r2SCAN+rVV10 calculations in the unnamed code supplied the net spin moment per atom and density of the 8 crystals of three elements in the following table.

| crystal | net moment per atom (μB) | density (g/cm³) |
|---|---|---|
| MnBrN (P-6m2) | 1.333 | 4.420 |
| CrClO (Pmmn) | 1.000 | 3.641 |
| Ga2Fe2O5 (P-3m1) | 0.912 | 5.632 |
| MnWO4 (P2/c) | 0.833 | 7.416 |
| MnNiO3 (R-3) | 0.200 | 5.826 |
| NbNiO4 (P2/c) | 0.167 | 5.863 |
| BaMnSb2 (I4/mmm) | 0.000 | 5.941 |
| BiFeO3 (R3c) | 0.000 | 8.479 |

On the whole, the density is lower where the net spin moment per atom is larger. A departure from this is found for MnWO4 and NbNiO4. Although the net spin moment per atom of MnWO4 is larger (0.833 μB versus 0.167 μB), its density is higher (7.416 g/cm³ versus 5.863 g/cm³).